Computed shear modulus, Poisson's ratio, bulk modulus and density of crystals that contain titanium

The data cover 17 crystals that contain titanium. For each one the table gives the shear modulus, Poisson's ratio, bulk modulus and density. We calculated them with PBE, using VASP.

| crystal | structure | shear modulus (GPa) | Poisson's ratio | bulk modulus (GPa) | density (g/cm³) |
|---|---|---|---|---|---|
| TiW2 | Fmmm | 86 | 0.3311 | 226.18 | 14.22 |
| Hf3TiCN3 | P4mm | 172 | 0.2232 | 253.86 | 11.54 |
| HfTiSiGe | Pmma | 33 | 0.3690 | 116.32 | 8.01 |
| Ba2TiTaO6 | Fm-3m | 99 | 0.2482 | 162.98 | 7.34 |
| TiMoN2 | Imm2 | 234 | 0.2018 | 313.87 | 7.22 |
| Pr2TiAlO6 | R-3 | 68 | 0.3062 | 153.03 | 6.53 |
| Ba2TiNbO6 | P4/mmm | 100 | 0.2462 | 162.91 | 6.23 |
| Ti2SnPbO6 | P4mm | 36 | 0.2569 | 61.89 | 6.11 |
| Ba3Zr2TiO9 | P-3m1 | 95 | 0.2438 | 153.25 | 6.06 |
| TiAs | rock salt | 61 | 0.2763 | 116.45 | 5.83 |
| TiNbH4 | P4/mmm | 56 | 0.3429 | 158.65 | 5.27 |
| HfTi2Si3C6 | P31m | 76 | 0.3081 | 172.52 | 4.86 |
| LiLaTi2O6 | P4/mmm | 85 | 0.2950 | 178.75 | 4.74 |
| TiB2 | P6/mmm | 256 | 0.1229 | 254.52 | 4.49 |
| Cs2TiF6 | P-3m1 | 8 | 0.3130 | 18.67 | 3.99 |
| MgTiB4 | Immm | 183 | 0.1448 | 197.05 | 3.54 |
| TiSiO4 | Pmma | 26 | 0.3913 | 112.41 | 1.86 |

The highest bulk modulus belongs to TiMoN2 (313.87 GPa). The lowest bulk modulus belongs to Cs2TiF6 (18.67 GPa). As a rule of thumb, a higher bulk modulus comes with a higher shear modulus in this table. Some crystals do not follow it. The trend does not hold for TiW2 and Ba2TiNbO6. Bulk modulus: 226.18 GPa for TiW2, 162.91 GPa for Ba2TiNbO6. Shear modulus: 86 GPa for TiW2, 100 GPa for Ba2TiNbO6. So TiW2 has the higher bulk modulus, but its shear modulus is lower.